**Films that contain yttrium: electron affinity and band gap**

Below are 8 films that contain yttrium. For each, electron affinity and band gap were computed with PBEsol in the unnamed plane-wave code.

| crystal | crystal structure | film | electron affinity (eV) | band gap (eV) |
|---|---|---|---|---|
| LaY3O6(11-20) | P3m1 | 7.4 Å | 1.4 | 2.9 |
| Y2ZnNiO6(11-20) | R-3 | 10.9 Å | 5.7 | 0.5 |
| YGaO3(001) | C2/m | 12.0 Å | 4.7 | 1.8 |
| YAlInN3(11-20) | P3m1 | 8.1 Å | 3.1 | 0.8 |
| Y2O3(100) | C2/m | 11.3 Å | 1.6 | 3.6 |
| LaLuY2O6(11-20) | P3m1 | 3.7 Å | 1.7 | 2.8 |
| YSc3InN5(110) | I4mm | 6.9 Å | 2.7 | 0.9 |
| YSc2InN4(100) | I-4m2 | 9.3 Å | 2.8 | 1.0 |

Crystals with a larger electron affinity tend to have a smaller band gap. Compare YGaO3(001) with YSc3InN5(110). The electron affinity is 4.7 eV for YGaO3(001) and 2.7 eV for YSc3InN5(110). The band gap is 1.8 eV and 0.9 eV. So YGaO3(001) has the larger electron affinity and yet the larger band gap. At the top for electron affinity stands Y2ZnNiO6(11-20), with 5.7 eV. At the bottom stands LaY3O6(11-20), with 1.4 eV.